How crystals that contain fluorine compare in band gaps

For 9 crystals that contain fluorine, we calculate the band gaps with PBEsol, running the calculations in FLEUR, and collect the results in the table below. The mean atomic mass does not come from the calculations. It follows directly from the chemical formula.

```
crystal          band gap (eV)  mean atomic mass (u)
SnPbPF (Amm2)            0.000                    94
NbSF2 (P4/mmm)           0.000                    41
SrEuNF (R3m)             0.000                    68
LaSF (P4/nmm)            1.280                    63
BaSrNF (R3m)             1.490                    64
K4Br3F (Pm-3m)           4.228                    52
Na4BrF3 (Pm-3m)          5.007                    29
NaAsF6 (R-3)             5.383                    26
YF3 (R-3c)               7.338                    36
```

Crystals with a larger band gap mostly have a lower mean atomic mass. With a band gap of 1.490 eV, BaSrNF outranks NbSF2 at 0.000 eV. Its mean atomic mass, however, comes out higher: 64 u for BaSrNF against 41 u for NbSF2.

As a rule, band gaps calculated with PBEsol fall below measured band gaps.